For 9 crystals of four elements, the table gives the refractive index at 193 nm and reflectance at 589 nm as calculated with LDA. The calculations were run in Elk. The crystal structures were relaxed beforehand with a different method, r2SCAN.

| crystal | structure | refractive index at 193 nm | reflectance at 589 nm (%) |
|---|---|---|---|
| Ba3AsPS8 | P3m1 | 2.086 | 22 |
| CaMg2PN | P4/mmm | 1.474 | 34 |
| GaBSbAs | Pmm2 | 1.029 | 42 |
| CaMg2SbN | P4/mmm | 1.256 | 39 |
| GaInSbAs | Pmm2 | 0.816 | 40 |
| ZnBePb2As4 | I-42m | 0.978 | 41 |
| ZnBeSn2As4 | I-42m | 1.039 | 41 |
| CaMg2BiN | P4/mmm | 1.199 | 43 |
| CaMg2AsN | P4/mmm | 1.468 | 36 |

CaMg2BiN has the highest reflectance at 589 nm in the table, 43 %, and Ba3AsPS8 the lowest, 22 %. Crystals with a higher reflectance at 589 nm mostly have a lower refractive index at 193 nm.

Compare CaMg2BiN and GaInSbAs: the reflectance at 589 nm is higher for CaMg2BiN (43 %, against 40 %), but the refractive index at 193 nm is higher (1.199, against 0.816). The reflectance at 589 nm rises steadily along the series CaMg2PN 34 %, CaMg2AsN 36 %, CaMg2SbN 39 %, CaMg2BiN 43 %, in which one element descends its group of the periodic table.